**Computed volume per atom and Fermi velocity of crystals of space group R-3m**

Using VASP with rev-vdW-DF2, I obtained volume per atom and Fermi velocity for 10 crystals of space group R-3m. These are listed in the table.

```
crystal  volume per atom (Å³)  mean Fermi velocity (×10⁵ m/s)
AlSb                     23.7                            10.6
PdTe                     22.8                             7.4
Ge                       23.5                             7.3
Sc2GeTe                  23.0                             5.7
TaS2                     19.6                             5.2
Sc2GeSe                  20.6                             5.1
TaGe                     19.5                             4.9
GeSe2                    23.4                             3.5
VS2                      17.1                             3.1
AuO2                     12.7                             2.2
```

The largest value of volume per atom in this set, 23.7 Å³, is that of AlSb. The smallest, 12.7 Å³, is that of AuO2. As a rule, the Fermi velocity is higher where the volume per atom is larger, though not in every case.

GeSe2 and TaS2 are an exception. GeSe2 has the larger volume per atom (23.4 Å³ against 19.6 Å³). Yet its Fermi velocity is lower, at 3.5 ×10⁵ m/s against 5.2 ×10⁵ m/s. With volumes per atom of 23.7 Å³ and 23.4 Å³, AlSb and GeSe2 are nearly alike in this respect, but not in Fermi velocity, which is 10.6 ×10⁵ m/s and 3.5 ×10⁵ m/s.